# Mean nearest-neighbour distances of crystals of four elements

We calculated the mean nearest-neighbour distances of 13 crystals of four elements with PET-OMat-S in UPET. The table gives the values. The mean atomic mass was taken from the chemical formula and was not calculated.

| crystal | structure | mean nearest-neighbour distance (Å) | mean atomic mass (u) |
|---|---|---|---|
| Y2MnIrPb2 | P-4m2 | 2.94 | 139.90 |
| Al2CuAuTe4 | I-4 | 2.64 | 103.11 |
| AlGaIn2Sb4 | P3m1 | 2.76 | 101.67 |
| Mn2Fe3Ni4Pt3 | Pm | 2.52 | 91.45 |
| Ni2PtIrSi4 | Pm | 2.34 | 77.13 |
| CsYHf2O6 | P4/mmm | 2.21 | 67.48 |
| Zn3CdSeS3 | R3m | 2.41 | 60.46 |
| Al2In6AsN7 | Cm | 2.10 | 57.24 |
| TiMo2CN2 | P-3m1 | 2.14 | 46.63 |
| Na2LiBr2Cl | P3m1 | 2.84 | 41.36 |
| K4PtMoF12 | R-3m | 2.21 | 37.52 |
| ScAlFe2O6 | R3 | 1.96 | 27.96 |
| Li4ScNbN4 | P2/m | 2.05 | 22.16 |

Across the table, the mean nearest-neighbour distance was generally larger for crystals whose mean atomic mass was higher. Comparing Ni2PtIrSi4 with Na2LiBr2Cl went against the tendency: the mean atomic mass of Ni2PtIrSi4 was higher (77.13 u against 41.36 u), yet its mean nearest-neighbour distance was smaller (2.34 Å against 2.84 Å). Y2MnIrPb2 gave the largest mean nearest-neighbour distance of all the crystals listed (2.94 Å), and ScAlFe2O6 gave the smallest mean nearest-neighbour distance (1.96 Å).